Crystals that contain sulfur: minimum direct gaps

The minimum direct gaps given here for 15 crystals that contain sulfur are computed values. They come from SCAN calculations carried out with GPAW 26.7.0. All calculations start from structures that PBE had already relaxed. The mean atomic mass is not a calculated result. It follows directly from the chemical formula.

```
crystal            minimum direct gap (eV)  mean atomic mass (u)
BeS (wurtzite)                         5.6                  20.5
Li2GeS3 (Cc)                           2.7                  30.4
Al3GaS6 (R3)                           2.5                  34.3
MgZn3S4 (Amm2)                         2.7                  43.6
ZnS (wurtzite)                         2.6                  48.7
PbSO4 (Pmn2_1)                         4.4                  50.5
Rb2K2Se3S3 (Cm)                        1.2                  58.2
Zr3HfS8 (P-4m2)                        1.2                  59.1
MgZn2HgS4 (P3m1)                       1.3                  60.5
CaZn2HgS4 (P3m1)                       1.3                  62.5
Zn3CdSe2S2 (P3m1)                      1.6                  66.3
KTaAg2S4 (I-42m)                       1.5                  70.5
Zn3HgSeS3 (P3m1)                       1.1                  71.5
ZnCdSeS (P3m1)                         1.0                  72.2
Cd3HgSe2S2 (P3m1)                      0.3                  95.0
```

The mean atomic mass generally decreases with increasing minimum direct gap. This holds for most, though not necessarily all, of the crystals. Zn3CdSe2S2 and Rb2K2Se3S3 run against this trend. Zn3CdSe2S2 has the larger minimum direct gap (1.6 eV against 1.2 eV). Yet its mean atomic mass is higher, at 66.3 u against 58.2 u. Splitting the table helps here. The 5 crystals that contain selenium average 1.0 eV in minimum direct gap, and the rest average 2.6 eV.